The table lists the entropy at 298 K and volume per atom of 11 crystals of the CsCl type, as calculated with PET-OMAD-S in UPET.

| crystal | entropy at 298 K (J/(K·mol of atoms)) | volume per atom (Å³) |
|---|---|---|
| BaLi | 46.6 | 40.5 |
| BaZn | 52.9 | 31.9 |
| SrHg | 54.2 | 30.0 |
| YCd | 45.8 | 25.1 |
| YHg | 50.2 | 24.6 |
| LuZn | 44.6 | 20.1 |
| ScAl | 26.5 | 18.7 |
| ZnAu | 47.3 | 15.3 |
| GaRu | 32.5 | 13.3 |
| ZnRh | 31.9 | 13.1 |
| GaNi | 36.3 | 11.9 |

Among the crystals listed, the volume per atom is largest for BaLi at 40.5 Å³ and smallest for GaNi at 11.9 Å³. Crystals with a larger volume per atom tend to have a higher entropy at 298 K as well. This does not hold for ScAl and GaNi. The volume per atom of ScAl is larger, 18.7 Å³ against 11.9 Å³, while its entropy at 298 K is lower, 26.5 J/(K·mol of atoms) against 36.3 J/(K·mol of atoms). The tendency is likewise not followed by BaLi when compared with SrHg. With 40.5 Å³ against 30.0 Å³, the volume per atom of BaLi is larger, while its entropy at 298 K of 46.6 J/(K·mol of atoms) is lower than the entropy at 298 K of 54.2 J/(K·mol of atoms) found for SrHg.